**Computed formation energy and Debye temperature across crystals of two elements**

Calculations with r2SCAN in VASP 6.6.1 provided the formation energy and Debye temperature of 10 crystals of two elements, which are summarized in the table below. The mean atomic mass listed in the table is not a calculated result. It follows directly from the chemical formula.

| crystal | structure | mean atomic mass (u) | formation energy (eV/atom) | elastic Debye temperature (K) |
|---|---|---|---|---|
| SrO | rock salt | 52 | -3.0127 | 443.84 |
| NbO2 | rutile | 42 | -2.8001 | 622.99 |
| BaPb2 | CdI2 type | 184 | -0.6570 | 143.47 |
| MoP | Pnma | 63 | -0.6024 | 551.25 |
| TaPt5 | C2/m | 193 | -0.5605 | 291.45 |
| GaIr | CsCl type | 131 | -0.4448 | 271.79 |
| TaC | zinc blende | 96 | -0.2501 | 392.18 |
| HgS | rock salt | 116 | -0.0453 | 160.24 |
| SiGe | Cm | 50 | 0.0130 | 476.31 |
| Si3Bi4 | P-43m | 131 | 0.3095 | 180.52 |

The Debye temperature and the mean atomic mass tend to move in opposite directions: a higher Debye temperature usually comes with a lower mean atomic mass. An exception is found in TaPt5 and HgS. The Debye temperature is 291.45 K for TaPt5 and 160.24 K for HgS, so TaPt5 has the higher Debye temperature, while its mean atomic mass, 193 u, is higher than that of HgS, 116 u. Among these crystals, NbO2 has the highest Debye temperature (622.99 K), while BaPb2 has the lowest (143.47 K).